# Table of band gap and ionisation energy for films with (110) faces

This step of the workflow collects the band gap and ionisation energy of 6 films with (110) faces, each calculated with vdW-DF2 using SIESTA 5.4.2. The calculations start from structures that were relaxed earlier with PBEsol.

```
crystal        crystal structure             film  band gap (eV)  ionisation energy (eV)
In2Ge2O7(110)               C2/m            5.2 Å            1.4                     7.6
GaAgSe2(110)               I-42d            6.3 Å            1.5                     6.0
Sn(110)                     Ia-3  5.6 Å, H-capped            0.9                     5.0
GaInP2(110)                I-42d            4.0 Å            1.8                     5.6
PbTe(110)              rock salt           11.5 Å            0.3                     4.6
InP(110)             zinc blende           16.6 Å            1.0                     5.4
```

- The band gap mostly follows the ionisation energy, so that a higher ionisation energy tends to come with a larger band gap.
- GaInP2(110) and In2Ge2O7(110) are one counterexample. The ionisation energy of In2Ge2O7(110) (7.6 eV) is higher than that of GaInP2(110) (5.6 eV), but the band gap of In2Ge2O7(110) (1.4 eV) is smaller than that of GaInP2(110) (1.8 eV).
- The 3 crystals that contain indium have a mean band gap of 1.4 eV, against 0.9 eV for the rest.